### Mean nearest-neighbour distance and density of crystals with the rock-salt structure that contain sulfur

The 9 crystals with the rock-salt structure that contain sulfur in the table below were treated with r2SCAN+rVV10 in VASP 6.6.1, and their calculated mean nearest-neighbour distance and density are listed. The column for mean atomic mass requires no calculation, since it is fixed by the formula of each crystal.

| crystal | mean atomic mass (u) | mean nearest-neighbour distance (Å) | density (g/cm³) |
|---|---|---|---|
| PbS | 119.6 | 2.966 | 7.62 |
| HgS | 116.3 | 2.752 | 9.27 |
| LuS | 103.5 | 2.677 | 8.96 |
| SnS | 75.4 | 2.890 | 5.19 |
| YS | 60.5 | 2.755 | 4.80 |
| GeS | 52.3 | 2.687 | 4.48 |
| ZnS | 48.7 | 2.524 | 5.03 |
| ScS | 38.5 | 2.601 | 3.63 |
| MgS | 28.2 | 2.590 | 2.69 |

At 2.966 Å, the mean nearest-neighbour distance of PbS is the largest in the set. The smallest value, 2.524 Å, belongs to ZnS. A higher mean atomic mass is, on the whole, accompanied by a larger mean nearest-neighbour distance. HgS and SnS depart from this pattern: with 116.3 u against 75.4 u, HgS has the higher mean atomic mass, yet its mean nearest-neighbour distance of 2.752 Å is smaller than the 2.890 Å found for SnS.